Calculated Young's modulus and transverse speed of sound for crystals of space group P4/mmm

For 15 crystals of space group P4/mmm, I calculated the Young's modulus and transverse speed of sound with MACE-MPA-0 in MACE 0.3.16, and the results are in the table below.

| crystal | Young's modulus (GPa) | transverse speed of sound (km/s) |
|---|---|---|
| ZrHf3N4 | 329.2 | 3.2 |
| KYTi2O6 | 248.8 | 4.7 |
| NiCu2Hg | 124.6 | 2.0 |
| Zn2AgAu | 53.1 | 1.3 |
| NaInO | 94.3 | 2.7 |
| La2YAl3O9 | 306.4 | 4.5 |
| Ba2TiNbO6 | 221.7 | 3.8 |
| InNiCuAg | 78.6 | 1.7 |
| Al2TeS | 67.0 | 2.5 |
| LaTi2AgO6 | 216.5 | 3.7 |
| BaPdO2 | 106.6 | 2.5 |
| FeNi | 224.4 | 3.2 |
| CsNaNb2O6 | 236.8 | 4.2 |
| SrHf2PbO6 | 229.7 | 3.2 |
| Sc2GaCo | 119.7 | 3.0 |

Broadly speaking, a crystal with a higher transverse speed of sound also has a higher Young's modulus, but the pattern is not strict. NaInO doesn't follow this. Its transverse speed of sound is higher than that of NiCu2Hg (2.7 km/s against 2.0 km/s), yet its Young's modulus, 94.3 GPa, is lower than the 124.6 GPa of NiCu2Hg. Another case is Ba2TiNbO6, which has a higher transverse speed of sound than ZrHf3N4 (3.8 km/s vs. 3.2 km/s) and still ends up with a lower Young's modulus: 221.7 GPa, compared with 329.2 GPa for ZrHf3N4.